**Table of band gaps for crystals of space group P3m1 that contain phosphorus**

Here the calculated band gaps are shown for 11 crystals of space group P3m1 that contain phosphorus. The values come from LDA calculations carried out in SIESTA. The crystal structures used here were relaxed beforehand with r2SCAN. Unlike the other columns, the mean atomic mass needs no calculation, since it is fixed by the formula alone.

| crystal | band gap (eV) | mean atomic mass (u) |
|---|---|---|
| AlBPN | 0.000 | 20.69 |
| Al5GaP2N4 | 0.000 | 26.88 |
| Al5InP2N4 | 0.000 | 30.64 |
| Al2GaP3 | 1.432 | 36.10 |
| Al5GaAs3P3 | 1.143 | 43.53 |
| Al3In3PN5 | 0.000 | 43.87 |
| Ga6AsP5 | 0.956 | 54.01 |
| AlGaSbP | 0.275 | 62.36 |
| AlIn2AsP2 | 0.866 | 65.58 |
| GaIn3P4 | 0.327 | 67.26 |
| AlGaBiP | 0.000 | 84.16 |

There is no clear connection here between the band gap and the mean atomic mass. Taken together, the 3 crystals in the table that contain arsenic have a mean band gap of 0.988 eV. For the other crystals, the mean is 0.254 eV. Measured band gaps are usually larger than those calculated with LDA.